## Table of density, formation energy and volume per atom: crystals of three elements

The table below lists the density, formation energy and volume per atom of 8 crystals of three elements, which I calculated with SCAN in VASP. Mean atomic mass is taken from the formula and is not an output of the runs.

| crystal | density (g/cm³) | mean atomic mass (u) | formation energy (eV/atom) | volume per atom (Å³) |
|---|---|---|---|---|
| Hf2Al3Ir (R-3m) | 10.733 | 105.0 | -0.8208 | 16.25 |
| TiWC2 (P-4m2) | 8.275 | 63.9 | 0.0175 | 12.83 |
| LiAgO (half-Heusler) | 5.728 | 43.6 | -0.7662 | 12.64 |
| ScAlO3 (I4/mcm) | 4.278 | 24.0 | -3.4864 | 9.31 |
| BaTiS3 (cubic perovskite) | 4.171 | 56.3 | -1.8936 | 22.41 |
| BaTiS3 (P4mm) | 4.132 | 56.3 | -1.8991 | 22.62 |
| RbLiSe (P4/nmm) | 3.594 | 57.1 | -1.3752 | 26.39 |
| Ca2SbI (P3m1) | 3.488 | 82.2 | -1.4301 | 39.13 |

I get the largest volume per atom for Ca2SbI, at 39.13 Å³, and the smallest volume per atom for ScAlO3, at 9.31 Å³. As a rule in this table, a higher density goes together with a smaller volume per atom. I note Hf2Al3Ir against ScAlO3 as an exception: the density is 10.733 g/cm³ vs. 4.278 g/cm³, so the density of Hf2Al3Ir is higher, while its volume per atom, 16.25 Å³, is larger than the 9.31 Å³ I get for ScAlO3. I checked why Hf2Al3Ir beats ScAlO3 in density when it has the larger volume per atom. Mean atomic mass is 105.0 u for Hf2Al3Ir and 24.0 u for ScAlO3, and density is mass over volume per atom, so the heavier atoms settle it.